## Minimum direct gap, electron affinity and ionisation energy of films with (100) faces that contain oxygen

This table collects minimum direct gap, electron affinity and ionisation energy for 8 films with (100) faces that contain oxygen, each calculated with r2SCAN in VASP 6.6.1. The structures used here had earlier been relaxed with PBEsol.

| crystal | crystal structure | film | minimum direct gap (eV) | electron affinity (eV) | ionisation energy (eV) |
|---|---|---|---|---|---|
| ZnSiO3(100) | C2/m | 17.6 Å | 1.99 | 4.56 | 6.5 |
| Zr2SO3(100) | – | 10 Å, S at the surface | 2.01 | 5.19 | 6.9 |
| Hf3SiO8(100) | Cmmm | 9.9 Å | 2.30 | 4.41 | 6.7 |
| HfTiO4(100) | C2/m | 10.0 Å | 2.52 | 3.90 | 6.3 |
| GeSnO4(100) | P-42_1m | 4.6 Å | 3.21 | 5.76 | 8.8 |
| NbGaO4(100) | C2/m | 11.9 Å | 3.84 | 4.32 | 8.0 |
| ZrO2(100) | P4_2/nmc | 10.8 Å | 4.02 | 2.05 | 6.0 |
| Al2O3(100) | C2/m | 22.9 Å | 5.44 | 1.96 | 7.1 |

The largest minimum direct gap in the table belongs to Al2O3(100), at 5.44 eV, and the smallest to ZnSiO3(100), at 1.99 eV. As a rule, the entries with a larger electron affinity are those with a smaller minimum direct gap. The trend does not hold for GeSnO4(100) and ZnSiO3(100). Although the electron affinity of GeSnO4(100) is larger (5.76 eV versus 4.56 eV), its minimum direct gap is larger (3.21 eV versus 1.99 eV).